Listed here are 9 crystals of space group Pmmm that contain oxygen with their band gap and lattice parameter c. All values were calculated with r2SCAN+rVV10 in the unnamed code.

```
crystal	band gap (eV)	c (Å)
BaSrHfSnO6	4.353	5.809
ZrHfTi2O8	2.281	6.692
SrHfTiPbO6	2.660	5.672
SrCaHfSnO6	4.413	5.736
ZrHfSi2O8	2.433	6.560
ZrHfGe2O8	1.868	6.620
SiGe3O8	3.247	6.163
SrHfSnPbO6	3.917	5.769
TiGe3O8	1.834	6.317
```

Crystals with a larger lattice parameter c mostly have a smaller band gap. One case against the tendency: BaSrHfSnO6, with a larger lattice parameter c than SrHfTiPbO6 (5.809 Å against 5.672 Å), has a band gap of 4.353 eV, which is larger than the 2.660 eV of SrHfTiPbO6. A further exception is found for ZrHfTi2O8 and TiGe3O8: ZrHfTi2O8 has the larger lattice parameter c (6.692 Å against 6.317 Å), yet its band gap is larger, at 2.281 eV compared with 1.834 eV for TiGe3O8. Averaged over the 3 crystals that contain tin, the band gap is 4.228 eV, compared with 2.387 eV for the rest. Of all entries, SrCaHfSnO6 has the largest band gap (4.413 eV) and TiGe3O8 the smallest (1.834 eV).